### Films that contain nitrogen and their electron affinity, ionisation energy and minimum direct gap

This table lists electron affinity, ionisation energy and minimum direct gap for 8 films that contain nitrogen, all calculated with PW91 in Quantum ESPRESSO 7.5. The geometries come from an earlier relaxation with PBE.

```
crystal         crystal structure                     film  electron affinity (eV)  ionisation energy (eV)  minimum direct gap (eV)
NbN(110)                   I4_1md                    5.1 Å                     2.9                    3.04                     0.30
LuN(001)                        –  10 Å, Lu at the surface                     3.0                    3.32                     0.36
Sc5AlN6(100)                 C2/m                   14.2 Å                     3.0                    3.20                     0.22
MgSiN2(110)                 I-42d                    4.9 Å                     3.1                    5.05                     2.20
Sc2AlN3(10-10)              P-3m1                    8.1 Å                     3.2                    3.95                     0.84
LuScN2(001)                     –  10 Å, Sc at the surface                     3.6                    3.98                     0.34
In2PN(11-20)                 P3m1                    7.8 Å                     4.7                    5.29                     0.66
Si3N4(0001)                P6_3/m                    4.4 Å                     4.7                    5.89                     1.29
```

In most cases, a crystal with a higher ionisation energy also has a larger electron affinity. It doesn't hold for MgSiN2(110) compared with Sc2AlN3(10-10). Its ionisation energy is higher (5.05 eV against 3.95 eV), yet its electron affinity, at 3.1 eV, is smaller than that of Sc2AlN3(10-10), at 3.2 eV.